This table holds the volume per atom and isotopically pure lattice thermal conductivity at 300 K of 17 crystals that contain indium. The numbers come from r2SCAN calculations run in VASP.

```
crystal      structure  volume per atom (Å³)  lattice thermal conductivity at 300 K, single isotopes (W/(m K))
Ga2InAsP2        I-4m2                 22.83                                                                36
Al3InP4          I-42m                 21.63                                                                31
Al2InAsP2         Imm2                 22.81                                                                29
Al3InAs4         I-42m                 24.10                                                                28
GaIn2As2P        I-4m2                 25.60                                                                25
Al2InSbP2         Imm2                 24.67                                                                25
Al3In2As3P2        R3m                 23.98                                                                22
Al3InSb4         I-42m                 30.83                                                                21
AlInSbAs           R3m                 28.91                                                                21
Al2InBiP2           Cm                 25.45                                                                16
GaInAg2O4        P-3m1                 13.38                                                                14
LuInN2        I4_1/amd                 13.13                                                                13
Ga2InSb2As       I-4m2                 28.75                                                                11
YInN2         I4_1/amd                 13.73                                                                10
NbInO4           I-4m2                 13.95                                                                 4
Ga2InBi2As       I-4m2                 30.72                                                                 4
InAsS4             I-4                 26.33                                                                 3
```

InAsS4 has the lowest isotopically pure lattice thermal conductivity at 300 K of all entries. Ga2InAsP2 has the highest isotopically pure lattice thermal conductivity at 300 K. Knowing the volume per atom of a crystal in this table does not help you guess its isotopically pure lattice thermal conductivity at 300 K. In the series Al3InP4 31 W/(m K), Al3InAs4 28 W/(m K), Al3InSb4 21 W/(m K), one element is replaced by the next one down its group. Each time, the isotopically pure lattice thermal conductivity at 300 K decreases. Split the table into two groups. The 7 crystals that contain phosphorus have a mean isotopically pure lattice thermal conductivity at 300 K of 26 W/(m K). The rest have a mean of 13 W/(m K).